We calculated the volume per atom and density of 15 crystals that contain nitrogen at the PBEsol level with Quantum ESPRESSO 7.5. The values are listed in the table below. The mean atomic mass is fixed by the chemical formula and is therefore not a result of the calculations.

\begin{tabular}{lrrr}
\hline
crystal & volume per atom (Å³) & density (g/cm³) & mean atomic mass (u) \\
\hline
NaAu2N (P4/mmm) & 20.999 & 8.5 & 108 \\
Zr4Ru2N (Fd-3m) & 16.437 & 8.4 & 83 \\
MgGePb2N4 (C2) & 15.200 & 7.7 & 71 \\
Ti3InN (Pm-3m) & 14.279 & 6.3 & 54 \\
YScInN3 (P-3m1) & 12.628 & 6.4 & 48 \\
Y2Sc3InN6 (Cm) & 12.475 & 5.7 & 43 \\
Sc4AlGaN6 (Cm) & 12.257 & 4.1 & 30 \\
YNbN2 (P3m1) & 12.037 & 7.2 & 52 \\
YSc5N6 (P4/mmm) & 11.725 & 4.7 & 33 \\
Zr3HfNbN5 (Imm2) & 11.451 & 8.9 & 62 \\
HfSi2GeSn2N8 (Cm) & 11.048 & 7.1 & 47 \\
Nb5CN4 (R-3m) & 10.612 & 8.3 & 53 \\
TiNb2CN2 (P-3m1) & 10.289 & 7.4 & 46 \\
ScGa3N4 (Pm-3m) & 9.958 & 6.5 & 39 \\
Ti4NbC2N3 (R3m) & 9.782 & 5.9 & 35 \\
\hline
\end{tabular}

The density ranges from 4.1 g/cm³ for Sc4AlGaN6 to 8.9 g/cm³ for Zr3HfNbN5. On the whole, the mean atomic mass tends to be higher where the density is higher. The trend does not hold for TiNb2CN2 and Ti3InN. The density is higher for TiNb2CN2 (7.4 g/cm³) than for Ti3InN (6.3 g/cm³), but the mean atomic mass of TiNb2CN2, 46 u, is lower than the 54 u of Ti3InN. That Ti3InN is less dense than TiNb2CN2 in spite of its heavier atoms is explained by the room these atoms occupy: the volume per atom of Ti3InN is 14.279 Å³, against 10.289 Å³. With density defined as mean atomic mass over volume per atom, this is sufficient to reverse the order. The mean density is 5.5 g/cm³ for the 5 crystals that contain scandium and 7.6 g/cm³ for those that do not.